This entry records calculated distance to the site's neighbours and change in volume per atom for 17 boron-doped crystals. All values were obtained with r2SCAN+rVV10 as implemented in the unnamed plane-wave code.

| crystal | crystal structure | defect | mean distance to neighbours (Å) | change in volume (%) |
|---|---|---|---|---|
| CuCSN | R3m | B-doped, cell of 52 atoms | 1.2612 | −0.265 |
| In2Si2O7 | C2/m | B-doped, cell of 44 atoms | 1.4804 | −1.385 |
| GaN | zinc blende | B-doped, cell of 32 atoms | 1.6505 | −3.635 |
| ZnS | P6_3mc | B-doped, cell of 36 atoms | 1.9706 | −1.817 |
| InP | zinc blende | B-doped, cell of 32 atoms | 2.0636 | −4.490 |
| Nb2Si3C5 | P3m1 | B-doped, cell of 40 atoms | 2.0823 | 0.550 |
| Ge | P6_3/mmc | B-doped, cell of 48 atoms | 2.1335 | −2.081 |
| LiTaO3 | R3c | B-doped, cell of 40 atoms | 2.1492 | −0.915 |
| WMoN2 | P3m1 | B-doped, cell of 32 atoms | 2.1696 | 0.635 |
| Si2Ge3Sn | Cm | B-doped, cell of 36 atoms | 2.1740 | −2.222 |
| InSe | P-6m2 | B-doped, cell of 32 atoms | 2.2727 | −1.343 |
| HgTe | zinc blende | B-doped, cell of 32 atoms | 2.3311 | −3.000 |
| GaSb | zinc blende | B-doped, cell of 32 atoms | 2.3453 | −2.706 |
| GaIn3Sb4 | I-42m | B-doped, cell of 32 atoms | 2.3496 | −2.693 |
| ZrHfC2 | R-3m | B-doped, cell of 64 atoms | 2.3691 | 0.299 |
| SnSe2 | CdI2 type | B-doped, cell of 27 atoms | 2.5319 | 0.340 |
| GeSb2Te4 | R3m | B-doped, cell of 28 atoms | 2.8682 | −0.937 |

- The change in volume per atom ranges from −4.490 % for B-doped InP to 0.635 % for B-doped WMoN2.
- The table does not suggest any clear connection between the distance to the site's neighbours and the change in volume per atom.
- With values of 2.0636 Å and 2.0823 Å, B-doped InP and B-doped Nb2Si3C5 hardly differ in distance to the site's neighbours. Their change in volume per atom, however, is −4.490 % and 0.550 % respectively.